Using the unnamed code, we computed the formation energy and mean nearest-neighbour distance of 15 crystals that contain cobalt at the PBEsol level. The results are listed in the table.

```
crystal      structure  formation energy (eV/atom)  mean nearest-neighbour distance (Å)
MgCoPt2O4         P2/m                      -1.242                                 1.91
Y3Hf3CoHg2        Amm2                      -0.254                                 2.81
CoNi2RuGe4          Pm                      -0.329                                 2.35
FeCo6             R-3m                       0.036                                 2.45
CaCoNiSn2        I-4m2                      -0.289                                 2.65
Y2AlGaCo8         Cmmm                      -0.244                                 2.44
CoNiMoSi6         Imm2                      -0.332                                 2.33
FeCoNiSi6         Imm2                      -0.517                                 2.30
CoNiCuAgSn4       P2/m                      -0.110                                 2.56
NbCo4Ni3Si4         Pm                      -0.486                                 2.32
Hf2CoPt3Si4         Cm                      -0.802                                 2.40
Co2IrSi6         P-3m1                      -0.559                                 2.30
CoCuAg4Sn2          Pm                       0.099                                 2.67
MnFe2CoNi12       R-3m                      -0.055                                 2.45
ZrHfCo4Si4        C2/m                      -0.863                                 2.34
```

A higher formation energy is, for most of the crystals, accompanied by a larger mean nearest-neighbour distance. This trend is not without exceptions. FeCo6 has a higher formation energy than Y3Hf3CoHg2 (0.036 eV/atom against -0.254 eV/atom), yet its mean nearest-neighbour distance is smaller (2.45 Å against 2.81 Å). Among the crystals considered, Y3Hf3CoHg2 has the largest mean nearest-neighbour distance (2.81 Å), whereas MgCoPt2O4 has the smallest mean nearest-neighbour distance (1.91 Å).